## Comparing elastic constant C44 and mean nearest-neighbour distance in crystals of space group P4/mmm

We calculated the elastic constant C44 and mean nearest-neighbour distance of 8 crystals of space group P4/mmm with MACE-MPA-0+D3(BJ), using MACE 0.3.16. The results are shown in the table below. The mean atomic mass in the table comes from the formula of each crystal, not from the calculations.

```
crystal     mean atomic mass (u)  C44 (GPa)  mean nearest-neighbour distance (Å)
CsBaBr2Cl                     93       2.30                               3.3120
Cs2BaPbCl6                    82       4.16                               3.1187
CuAgCl2                       61       9.19                               2.6541
KLaHf2O6                      63      77.65                               2.2083
HfTiPb2O6                     74      80.17                               2.1527
BaZrAl2O6                     38     131.35                               2.0067
SrZrAl2O6                     33     141.71                               1.9822
CaZrAl2O6                     28     140.30                               1.9688
```

As a rule, crystals with a higher elastic constant C44 have a smaller mean nearest-neighbour distance, though the rule does not hold in every case. SrZrAl2O6 does not follow this pattern. Its elastic constant C44 of 141.71 GPa is higher than the 140.30 GPa of CaZrAl2O6, yet its mean nearest-neighbour distance, 1.9822 Å, is larger than that of CaZrAl2O6 (1.9688 Å). Among these crystals, the elastic constant C44 is highest for SrZrAl2O6, where it reaches 141.71 GPa. It is lowest for CsBaBr2Cl, at 2.30 GPa.